The table lists the gap between filled and empty levels, maximum shift of a host atom and outward shift of the neighbours of 10 point defects in crystals that contain tellurium, calculated with PBE in VASP.

```
crystal	crystal structure	defect	gap between filled and empty levels (eV)	max. shift of a host atom (Å)	mean outward shift of neighbours (Å)
BiSbTe2Se	–	Sb vacancy (next to 1 Se and 5 Te), sheet, cell of 19 atoms	0.0	1.37	-0.025
Te	P3_121	Te vacancy, cell of 26 atoms	0.0	0.20	-0.071
Bi3SbTe6	–	Sb-on-Bi antisite (site 3 of 3), sheet, cell of 20 atoms	0.7	0.08	-0.056
Sb2Te3	–	Sb-on-Te antisite (3-fold site), sheet, cell of 35 atoms	0.0	0.15	-0.146
ZnHgTeSe	R3m	Hg vacancy, cell of 27 atoms	0.0	0.47	-0.372
CrSiTe3	–	Cr-on-Si antisite, sheet, cell of 30 atoms	0.3	0.49	-0.071
Sc2Te2Se	–	Te-on-Se antisite, sheet, cell of 35 atoms	0.4	0.10	0.103
BiSbTe3	–	Sb-on-Bi antisite, sheet, cell of 20 atoms	0.7	0.08	-0.056
ZnTe	Imm2	Te vacancy, −3% biaxial strain in the (110) plane, cell of 31 atoms	1.5	0.88	-0.146
ZnHg4Te5	R3m	Te vacancy (site 2 of 5), cell of 29 atoms	0.0	2.07	0.122
```

Of all entries, the Te vacancy in ZnHg4Te5 has the largest outward shift of the neighbours (0.122 Å) and the Hg vacancy in ZnHgTeSe the smallest (-0.372 Å). No clear link between outward shift of the neighbours and maximum shift of a host atom appears in these data.